# Arsenic-doped crystals that contain phosphorus: change in volume per atom, substitution energy and distance to the site's neighbours

The table lists the change in volume per atom, substitution energy and distance to the site's neighbours of 11 arsenic-doped crystals that contain phosphorus, which we calculate with PET-OMat-S in UPET 0.3.1.

| crystal | crystal structure | defect | change in volume (%) | substitution energy (eV) | mean distance to neighbours (Å) |
|---|---|---|---|---|---|
| Mg3P2 | Ia-3 | As-doped, cell of 40 atoms | 0.604 | 0.18 | 2.649 |
| Ga3InP4 | R3m | As-doped, cell of 32 atoms | 0.774 | 0.29 | 2.534 |
| CdGeP2 | I-42d | As-doped, cell of 32 atoms | 0.824 | 0.11 | 2.553 |
| GaIn3P4 | Amm2 | As-doped, +2.25% biaxial strain in the (001) plane, cell of 32 atoms | 0.491 | -0.03 | 2.613 |
| HfPN3 | Amm2 | As-doped, cell of 30 atoms | 1.760 | 2.55 | 1.828 |
| LiPF6 | R-3 | As-doped, +3% biaxial strain in the (0001) plane, cell of 32 atoms | 1.266 | 2.82 | 1.770 |
| GaP | I-4m2 | As-doped, +2.4% biaxial strain in the (001) plane, cell of 32 atoms | 0.520 | 0.17 | 2.477 |
| ZrRuP | P-62m | As-doped, cell of 27 atoms | 0.929 | 0.86 | 2.704 |
| AlGa3P4 | P-4m2 | As-doped, cell of 32 atoms | 0.803 | 0.23 | 2.455 |
| Sc2BiP | P6_3/mmc | As-doped, cell of 32 atoms | -1.455 | -0.81 | 2.872 |
| NiSi3P4 | I-42m | As-doped, cell of 32 atoms | 1.344 | 1.31 | 2.412 |

Crystals with a higher substitution energy mostly have a larger change in volume per atom as well. As-doped Mg3P2 and As-doped CdGeP2 run against this tendency: As-doped Mg3P2 has the higher substitution energy of the two (0.18 eV against 0.11 eV), yet its change in volume per atom, 0.604 %, is smaller than that of As-doped CdGeP2, 0.824 %. The substitution energy reaches its maximum for As-doped LiPF6 (2.82 eV) and its minimum for As-doped Sc2BiP (-0.81 eV).

The study treats neutral defects only and takes the pure elements as the source and sink of exchanged atoms.